The following table holds calculated values of the longitudinal speed of sound, density and bulk modulus for 13 crystals that contain sulfur. The calculations were done with SevenNet-0 in SevenNet 0.13.0. The mean atomic mass in the table was not calculated but follows from the formula of each crystal. Whether all of these crystals can actually be made is not shown by such calculations, and some exist only on paper.

```
crystal              longitudinal speed of sound (km/s)  density (g/cm³)  bulk modulus (GPa)  mean atomic mass (u)
Ba2MgS3 (P-6)                                      4.20             2.81                  31                 65.86
MgCu2SiSe2S2 (Fmm2)                                4.76             4.04                  65                 50.19
MgZnIn4S8 (F-43m)                                  4.56             4.23                  62                 57.53
Zn2InAgS4 (I-42m)                                  4.44             4.42                  60                 60.21
AlGaCdS4 (I-4)                                     4.22             3.40                  35                 48.19
MoSn3TeS7 (R3m)                                    3.26             4.47                  29                 67.01
CdS (wurtzite)                                     3.91             4.57                  52                 72.23
CoS (rock salt)                                    5.73             5.90                 141                 45.50
Ag2CS3 (Cmc2_1)                                    2.75             4.33                  23                 53.99
K2Al2TeSO2 (Pmm2)                                  4.14             2.95                  38                 40.48
La2VCuS6 (Fm-3m)                                   4.77             4.95                  86                 58.47
Zn2Hg2SeS3 (P3m1)                                  3.48             6.04                  53                 88.39
AlGa3Cd2S8 (C2)                                    4.09             3.61                  35                 51.25
```

The highest longitudinal speed of sound in the table is found for CoS (5.73 km/s), and the lowest for Ag2CS3 (2.75 km/s). Where the bulk modulus is higher, the longitudinal speed of sound is mostly higher too. This does not hold for Zn2Hg2SeS3 and Ba2MgS3. The bulk modulus of Zn2Hg2SeS3 is higher (53 GPa against 31 GPa), but its longitudinal speed of sound is lower, at 3.48 km/s against 4.20 km/s.